**Films that contain chlorine compared by band gap, electron affinity and surface energy**

Here you will find 16 films that contain chlorine, each with its band gap, electron affinity and surface energy as calculated in VASP at the PBEsol level.

<table>
<tr><th>crystal</th><th>crystal structure</th><th>film</th><th>band gap (eV)</th><th>electron affinity (eV)</th><th>surface energy (J/m²)</th></tr>
<tr><td>MnZnCl2F2(100)</td><td>Cmmm</td><td>6.8 Å</td><td>1.20</td><td>5.079</td><td>0.2</td></tr>
<tr><td>Cd2PCl(11-20)</td><td>P3m1</td><td>6.5 Å</td><td>1.17</td><td>4.260</td><td>0.3</td></tr>
<tr><td>Cs2SnCl6(110)</td><td>Fm-3m</td><td>7.3 Å</td><td>2.93</td><td>4.259</td><td>0.1</td></tr>
<tr><td>CuCl(110)</td><td>zinc blende</td><td>13.1 Å</td><td>1.12</td><td>4.153</td><td>-0.1</td></tr>
<tr><td>Ga2AsCl(100)</td><td>Pmn2_1</td><td>8.0 Å</td><td>1.21</td><td>4.084</td><td>0.2</td></tr>
<tr><td>ZnCl2(010)</td><td>Pna2_1</td><td>15.6 Å</td><td>3.54</td><td>3.994</td><td>0.3</td></tr>
<tr><td>Mg2AsCl(11-20)</td><td>R3m</td><td>4.4 Å</td><td>1.64</td><td>3.735</td><td>0.3</td></tr>
<tr><td>NaAgCl2(110)</td><td>P4/mmm</td><td>8.3 Å</td><td>1.36</td><td>3.681</td><td>0.2</td></tr>
<tr><td>GaCl2(001)</td><td>Pnna</td><td>14.2 Å</td><td>3.59</td><td>3.413</td><td>0.0</td></tr>
<tr><td>LaCl3(0001)</td><td>P6_3/m</td><td>6.5 Å</td><td>3.71</td><td>3.078</td><td>0.4</td></tr>
<tr><td>SrCl2(010)</td><td>Pnnm</td><td>16.6 Å</td><td>5.01</td><td>2.529</td><td>0.3</td></tr>
<tr><td>LaCN2Cl(010)</td><td>P2_1/m</td><td>8.0 Å</td><td>3.26</td><td>2.337</td><td>0.7</td></tr>
<tr><td>BaCl2(001)</td><td>Pnma</td><td>4.7 Å</td><td>5.72</td><td>2.037</td><td>0.2</td></tr>
<tr><td>BaSrCl4(101)</td><td>P4/mmm</td><td>8.2 Å</td><td>5.18</td><td>1.877</td><td>0.2</td></tr>
<tr><td>CsCl(110)</td><td>rock salt</td><td>7.3 Å</td><td>4.00</td><td>1.351</td><td>0.2</td></tr>
<tr><td>CsRbCl2(110)</td><td>P4/mmm</td><td>6.7 Å</td><td>4.61</td><td>1.141</td><td>0.1</td></tr>
</table>

Looking at the band gap, CuCl(110) is at the low end of the table with 1.12 eV and BaCl2(001) at the high end with 5.72 eV. In general, where the band gap is larger, the electron affinity is smaller, with some exceptions. BaCl2(001) does not fit this tendency. Its band gap is larger than that of CsRbCl2(110) (5.72 eV against 4.61 eV), yet its electron affinity is larger (2.037 eV against 1.141 eV). The same break in the trend shows up for MnZnCl2F2(100) and CuCl(110). Although MnZnCl2F2(100) has the larger band gap of the two (1.20 eV versus 1.12 eV), its electron affinity (5.079 eV) is larger than that of CuCl(110) (4.153 eV).